**The transverse speed of sound, Poisson's ratio and elastic constant C44 of crystals of three elements as calculated**

Calculations with PET-MAD-S 1.6 in UPET 0.3.1 supply the transverse speed of sound, Poisson's ratio and elastic constant C44 of 9 crystals of three elements, and the table collects the results.

| crystal | structure | transverse speed of sound (km/s) | Poisson's ratio | C44 (GPa) |
|---|---|---|---|---|
| TiSiN2 | R-3m | 6.5 | 0.1751 | 214.45 |
| LaYP2 | P4/mmm | 3.4 | 0.2179 | 41.10 |
| NaYS2 | R-3m | 3.3 | 0.2187 | 28.56 |
| Ti6CN5 | P-3m1 | 5.5 | 0.2382 | 188.35 |
| Al5GaP6 | P31m | 4.3 | 0.2523 | 39.89 |
| AgBO2 | I-42d | 3.6 | 0.3125 | 94.22 |
| TiTa2N3 | I4/mmm | 3.1 | 0.3137 | 72.45 |
| Mg3ZnSe4 | P-43m | 2.3 | 0.3265 | 28.52 |
| RbHgCl3 | cubic perovskite | 1.7 | 0.3295 | 9.95 |

The transverse speed of sound ranges from 1.7 km/s for RbHgCl3 up to 6.5 km/s for TiSiN2, so these two crystals mark the lowest and the highest transverse speed of sound in the table. On the whole, the transverse speed of sound and the elastic constant C44 rise together: where the transverse speed of sound is higher, the elastic constant C44 is mostly higher too, with some exceptions.

Compare Al5GaP6 with TiTa2N3: Al5GaP6 has the higher transverse speed of sound, 4.3 km/s against 3.1 km/s, while its elastic constant C44 of 39.89 GPa is lower than the 72.45 GPa of TiTa2N3. The 3 crystals that contain nitrogen have a mean transverse speed of sound of 5.0 km/s, compared with 3.1 km/s for the remaining ones.